# Films with (100) faces: calculated work function and density of states near the Fermi level

Calculations with PBE in VASP 6.6.1 supply the work function and density of states near the Fermi level of the 10 films with (100) faces gathered in the following table.

| crystal | crystal structure | film | work function (eV) | DOS within 0.2 eV of the Fermi level (states/eV per atom) |
|---|---|---|---|---|
| Ti2NbN3(100) | C2/m | 6.5 Å | 2.70 | 0.454 |
| Ti6CN5(100) | C2/m | 4.5 Å | 3.15 | 0.409 |
| TaV(100) | P2_1/m | 8.3 Å | 3.74 | 1.631 |
| SrCoNiAs2(100) | I-4m2 | 8.1 Å | 3.88 | 0.609 |
| Nb2CN(100) | Imm2 | 7.5 Å | 3.97 | 0.723 |
| Mn2AlAs(100) | P2_1 | 9.4 Å | 4.23 | 0.717 |
| NiSb2(100) | Pnnm | 10.4 Å | 4.40 | 0.352 |
| Al6CuPt2(100) | I4/mmm | 8.3 Å | 4.45 | 0.453 |
| Nb2ReMo2(100) | – | 13 Å, Re at the surface | 4.47 | 0.732 |
| CoNiIrSi6(100) | I4mm | 3.9 Å | 4.58 | 0.428 |

Judging from this table, the density of states near the Fermi level says little about the work function. Despite almost equal densities of states near the Fermi level, 0.454 states/eV per atom for Ti2NbN3(100) and 0.453 states/eV per atom for Al6CuPt2(100), the two differ clearly in work function: 2.70 eV against 4.45 eV.